# Computed values: density of states near the Fermi level and distance to the site's neighbours of point defects in crystals that contain lanthanum

The table lists 10 point defects in crystals that contain lanthanum with their density of states near the Fermi level and distance to the site's neighbours. All values were calculated with r2SCAN in the unnamed plane-wave code.

```
crystal   crystal structure                                         defect  DOS within 0.4 eV of the Fermi level (states/eV per atom)  mean distance to neighbours (Å)
La3GaO                Pm-3m                     Cl-doped, cell of 40 atoms                                                      0.688                             2.68
La5Pb3             P6_3/mcm                     Al-doped, cell of 32 atoms                                                      0.891                             3.57
LaPd2Ge2             I4/mmm                     Ba-doped, cell of 25 atoms                                                      0.562                             3.40
LaIrSi3                I4mm                     Ag-doped, cell of 25 atoms                                                      0.308                             2.54
LaPd2Sb2             P4/nmm                                       6.25% Ge                                                      0.393                             2.50
La2CuO4                Cmce                                        12.5% N                                                      0.225                             1.86
LaHg                 P4/mmm  25% Cd, +3% biaxial strain in the (001) plane                                                      1.094                             3.62
LaSi2              I4_1/amd                     In-doped, cell of 30 atoms                                                      0.440                             2.57
La8Pt5Ir                I-4                                       6.25% Hf                                                      0.785                             2.77
La4Se3S               Pm-3m                      N-doped, cell of 32 atoms                                                      0.557                             2.72
```

On the whole, a crystal with a higher density of states near the Fermi level also has a larger distance to the site's neighbours. This is a tendency, not a law. Compare Cl-doped La3GaO and Ba-doped LaPd2Ge2. Cl-doped La3GaO has the higher density of states near the Fermi level, 0.688 states/eV per atom against 0.562 states/eV per atom. But its distance to the site's neighbours, 2.68 Å, is smaller than the 3.40 Å of Ba-doped LaPd2Ge2. The largest distance to the site's neighbours belongs to LaHg with 25% Cd, with 3.62 Å. The smallest distance to the site's neighbours belongs to La2CuO4 with 12.5% N, with 1.86 Å.